**Computed ionisation energy and minimum direct gap of films that contain tellurium**

For 12 films that contain tellurium we compute the ionisation energy and minimum direct gap with r2SCAN in VASP. The table gives the values. We first relax all structures with LDA and then run the calculations on them.

```
crystal	crystal structure	film	ionisation energy (eV)	minimum direct gap (eV)
ZnTe(110)	zinc blende	10.6 Å	5.30	2.39
CdTe(110)	zinc blende	11.4 Å	5.44	1.85
Hg2TeSe(11-20)	P3m1	4.4 Å	5.37	1.82
MgZn2TeS2(010)	–	12 Å, Te at the surface	4.71	1.70
Sb4Te3S3(010)	C2/m	4.1 Å	5.04	1.56
Pb3TeSeS(11-20)	P3m1	8.6 Å	4.81	1.34
ZnCd2Hg3Te6(010)	Cm	13.5 Å	5.21	1.30
Cd3TeSe2(10-10)	–	11 Å, Te at the surface	5.21	1.18
Sc2GeTe3Se(010)	Imm2	8.6 Å	4.40	0.70
Sc2GeTe2Se2(100)	Imm2	8.3 Å	4.46	0.58
Fe3Te2S4(001)	–	8 Å, Te at the surface	4.59	0.44
SnPb2TeSe2(110)	I4/mmm	9.2 Å	3.99	0.39
```

The table shows a tendency for the minimum direct gap to increase with the ionisation energy. A comparison of Cd3TeSe2(10-10) and MgZn2TeS2(010) runs against this tendency. Cd3TeSe2(10-10) has the higher ionisation energy of the two (5.21 eV against 4.71 eV), while its minimum direct gap (1.18 eV) is smaller than that of MgZn2TeS2(010) (1.70 eV).

The 3 crystals that contain zinc have a mean minimum direct gap of 1.80 eV, and the others have one of 1.10 eV. The minimum direct gap is largest for ZnTe(110), at 2.39 eV, and smallest for SnPb2TeSe2(110), at 0.39 eV.